# Computed effective hole mass, effective electron mass and minimum direct gap for crystals that contain oxygen

For this table we took 7 crystals that contain oxygen and ran RPBE calculations in GPAW 26.7.0 to get their effective hole mass, effective electron mass and minimum direct gap. The structures we used had already been relaxed with PBEsol, a different method from the one used here. Mean atomic mass was taken straight from the formula rather than from the calculations.

| crystal | structure | hole mass (mₑ) | electron mass (mₑ) | minimum direct gap (eV) | mean atomic mass (u) |
|---|---|---|---|---|---|
| SiGe2SnO8 | P2/m | 1.46 | 0.26 | 1.844 | 35.00 |
| LuGaO3 | P6_3/mmc | 1.18 | 0.33 | 2.875 | 58.54 |
| SiGeO4 | P-42_1m | 1.31 | 0.35 | 3.067 | 27.45 |
| SiGeO4 | P2_1/c | 1.28 | 0.35 | 2.847 | 27.45 |
| CrIn2O6 | P-31m | 0.85 | 1.36 | 0.684 | 41.96 |
| NbAgSO2 | Ima2 | 0.78 | 1.70 | 1.134 | 52.97 |
| ScNbSi2O8 | I-4m2 | 2.53 | 2.02 | 3.187 | 26.84 |

Crystals whose effective hole mass was larger usually had a minimum direct gap that was larger as well, with some exceptions. Take SiGe2SnO8 and LuGaO3. SiGe2SnO8 had a larger effective hole mass (1.46 mₑ vs. 1.18 mₑ) but a smaller minimum direct gap (1.844 eV vs. 2.875 eV), which went against the trend. For minimum direct gap, the range ran from 0.684 eV for CrIn2O6 up to 3.187 eV for ScNbSi2O8. The 4 crystals that contain silicon had a mean minimum direct gap of 2.736 eV, compared with 1.564 eV for the others.